Below are bulk modulus and volume per atom of 15 crystals that contain sulfur. All values were calculated with PET-OMAD-S using UPET.

| crystal | structure | bulk modulus (GPa) | volume per atom (Å³) |
|---|---|---|---|
| Ca3GeS | Pm-3m | 39.30 | 28.018 |
| K7NaS4 | P-43m | 21.27 | 31.695 |
| Mg5TeSe3S | Cm | 60.41 | 20.781 |
| Mg6WSO12 | R-3 | 147.14 | 10.161 |
| TaNbW2S8 | Pm | 32.78 | 17.776 |
| Mg5SeS4 | R3m | 53.65 | 23.225 |
| Mg3Cd4Se5S2 | R3m | 50.78 | 26.263 |
| ZnCd4S5 | Cm | 62.41 | 23.518 |
| Zn6Se5S | Cm | 63.83 | 21.811 |
| Zn4SO3 | P-43m | 119.69 | 13.378 |
| Zn2SO | P-4m2 | 101.40 | 15.142 |
| Cd6Te2Se3S | Cm | 47.81 | 29.420 |
| Mg2AlIn3S8 | R-3m | 69.64 | 21.324 |
| K2S3 | Pnma | 17.77 | 26.135 |
| HfSnS4 | C2/c | 37.52 | 23.688 |

Where the bulk modulus is higher, the volume per atom is usually smaller. Counterexample: ZnCd4S5, bulk modulus 62.41 GPa, volume per atom 23.518 Å³, against TaNbW2S8, bulk modulus 32.78 GPa, volume per atom 17.776 Å³. The bulk modulus is higher for ZnCd4S5, the volume per atom larger. The 3 crystals that contain oxygen have a mean bulk modulus of 122.74 GPa, the others one of 46.43 GPa. Of all entries, Mg6WSO12 reaches the highest bulk modulus (147.14 GPa), while K2S3 has the lowest (17.77 GPa).